Below you will find 7 crystals of space group P4/mmm. Their maximum atomic spin moments were calculated with PBE, and FLEUR MaX-R8.1 was the program used. One detail to keep in mind is that the crystal structures were relaxed with PBEsol before these calculations were made. Only the mean atomic mass is not calculated here. It is simply derived from the formula of each crystal.

| crystal | max. spin moment of an atom (μB) | mean atomic mass (u) |
|---|---|---|
| Sr2VFeO6 | 2.640 | 37.8 |
| TiCrN2 | 2.199 | 32.0 |
| Fe2PtIr | 2.782 | 124.7 |
| HfVN2 | 0.987 | 64.4 |
| Sr2VMnO6 | 2.559 | 37.7 |
| MnPt | 3.418 | 125.0 |
| Mn5Ni2Pt3 | 3.716 | 97.7 |

Looking down the column, Mn5Ni2Pt3 has the largest maximum atomic spin moment in the table (3.716 μB), while HfVN2 has the smallest (0.987 μB). One trend stands out: when the maximum atomic spin moment is larger, the mean atomic mass is in most cases higher too. Not every pair follows it. Compare Sr2VMnO6 and HfVN2: the maximum atomic spin moment of Sr2VMnO6 is 2.559 μB, that of HfVN2 is 0.987 μB, but for the mean atomic mass we find 37.7 u for Sr2VMnO6 and 64.4 u for HfVN2, so the mean atomic mass of Sr2VMnO6 is lower. On average, the maximum atomic spin moment is 3.305 μB for the 3 crystals that contain platinum and 2.096 μB for the remaining ones.